**The outward shift of the neighbours and gap between filled and empty levels of point defects in crystals that contain magnesium**

In this table you will find 11 point defects in crystals that contain magnesium. I computed their outward shift of the neighbours and gap between filled and empty levels with r2SCAN, running the unnamed code.

| crystal | crystal structure | defect | mean outward shift of neighbours (Å) | gap between filled and empty levels (eV) |
|---|---|---|---|---|
| MgZn5O6 | Cm | O vacancy (site 6 of 6), cell of 35 atoms | −0.135 | 2.14 |
| Mg2Zn5O7 | R3m | O vacancy (site 6 of 7), cell of 41 atoms | −0.131 | 1.17 |
| Mg4HfTiO8 | C2/m | O vacancy (next to 1 Hf and 3 Mg), cell of 27 atoms | −0.027 | 0.30 |
| MgSb2O6 | P4_2/mnm | O vacancy (site 2 of 2), cell of 35 atoms | −0.020 | 1.00 |
| MgZn2O3 | I-4m2 | Mg-on-Zn antisite, −2.4% biaxial strain in the (001) plane, cell of 30 atoms | −0.012 | 2.13 |
| MgF2 | rutile | F vacancy, cell of 23 atoms | −0.003 | 1.09 |
| NaMgF3 | Pnma | F vacancy (3-fold site), cell of 39 atoms | −0.001 | 1.19 |
| MgH2 | rutile | H vacancy, cell of 47 atoms | 0.006 | 1.05 |
| MgCuO3 | R-3 | Mg vacancy, cell of 39 atoms | 0.050 | 0.00 |
| KMgF3 | cubic perovskite | Mg vacancy, cell of 39 atoms | 0.078 | 0.00 |
| MgSn2Pb2Se5 | Imm2 | Sn vacancy (site 2 of 2), cell of 29 atoms | 0.126 | 0.03 |

Where the outward shift of the neighbours is larger, the gap between filled and empty levels is mostly smaller. I would point to the F vacancy in NaMgF3 and the O vacancy in Mg4HfTiO8 as a case that goes against this. Although the F vacancy in NaMgF3 has the larger outward shift of the neighbours (−0.001 Å, compared with −0.027 Å), its gap between filled and empty levels (1.19 eV) is larger than that of the O vacancy in Mg4HfTiO8 (0.30 eV). The Mg-on-Zn antisite in MgZn2O3 and the O vacancy in Mg2Zn5O7 break the tendency too. I get a larger outward shift of the neighbours for the Mg-on-Zn antisite in MgZn2O3 (−0.012 Å, compared with −0.131 Å for the O vacancy in Mg2Zn5O7), but the gap between filled and empty levels of the Mg-on-Zn antisite in MgZn2O3 is larger, at 2.13 eV compared with 1.17 eV. Among the 3 crystals that contain zinc, the gap between filled and empty levels averages 1.81 eV. Among the others it averages 0.58 eV.